Maximum zone-centre phonon frequency without LO shift, Fermi velocity, minimum optical phonon frequency and volume per atom across crystals that contain copper

This covers 6 crystals that contain copper. For each one the table gives maximum zone-centre phonon frequency without LO shift, Fermi velocity, minimum optical phonon frequency and volume per atom, calculated with PBEsol in GPAW 26.7.0.

```
crystal      structure  max. phonon at Γ, no LO shift (cm⁻¹)  mean Fermi velocity (×10⁵ m/s)  min. optical phonon at Γ (cm⁻¹)  volume per atom (Å³)
In2Cu     antifluorite                                   161                          12.743                              124                 20.32
CuSn            P4/nmm                                   182                           9.288                               43                 18.39
CoCuPdSn          P3m1                                   288                           1.575                              118                 15.87
CuRu2         fluorite                                   304                           3.555                               97                 14.50
TiAlCuAg          P4mm                                   310                           3.736                              119                 14.77
AlNiCu            Imm2                                   313                           6.245                              182                 11.78
```

For volume per atom, In2Cu is at the top with 20.32 Å³. AlNiCu is at the bottom with 11.78 Å³. If you sort by volume per atom, the maximum zone-centre phonon frequency without LO shift mostly drops as you go. A larger volume per atom tends to mean a lower maximum zone-centre phonon frequency without LO shift. CuRu2 and TiAlCuAg are a counterexample. With 14.77 Å³ against 14.50 Å³, TiAlCuAg has the larger volume per atom. But its maximum zone-centre phonon frequency without LO shift is higher: 310 cm⁻¹, against 304 cm⁻¹ for CuRu2.